Below are 8 crystals of space group P-4m2 with their formation energy, net spin moment per atom and volume per atom. Every value comes from a PBE calculation in SIESTA 5.4.2.

| crystal | formation energy (eV/atom) | net moment per atom (μB) | volume per atom (Å³) |
|---|---|---|---|
| Mn3SnO | -0.408 | 0.0 | 14.82 |
| HfVS4 | -1.016 | 0.2 | 18.83 |
| Y4MnFe3Si4 | -0.602 | 0.2 | 17.95 |
| HfMoS4 | -0.869 | 0.3 | 19.02 |
| MnHgS2 | -0.563 | 1.2 | 23.80 |
| Fe2Co3Ni3 | -0.057 | 1.5 | 11.07 |
| Fe2Co3Pd3 | -0.003 | 1.5 | 13.02 |
| Fe2Co3Pt3 | -0.149 | 1.5 | 13.20 |

Fe2Co3Pd3 has the highest formation energy in the table, -0.003 eV/atom, and HfVS4 has the lowest, at -1.016 eV/atom. In general, the volume per atom is smaller where the formation energy is higher, though not in every case. The tendency does not hold for MnHgS2 and HfVS4. The formation energy of MnHgS2 is higher (-0.563 eV/atom against -1.016 eV/atom), but its volume per atom is larger (23.80 Å³ against 18.83 Å³). The series Fe2Co3Ni3 -0.057 eV/atom, Fe2Co3Pd3 -0.003 eV/atom, Fe2Co3Pt3 -0.149 eV/atom replaces one element by the next one down its group. The formation energy does not change in one direction along it. Among the 3 crystals that contain cobalt, the mean formation energy is -0.070 eV/atom. The other crystals give a mean of -0.692 eV/atom.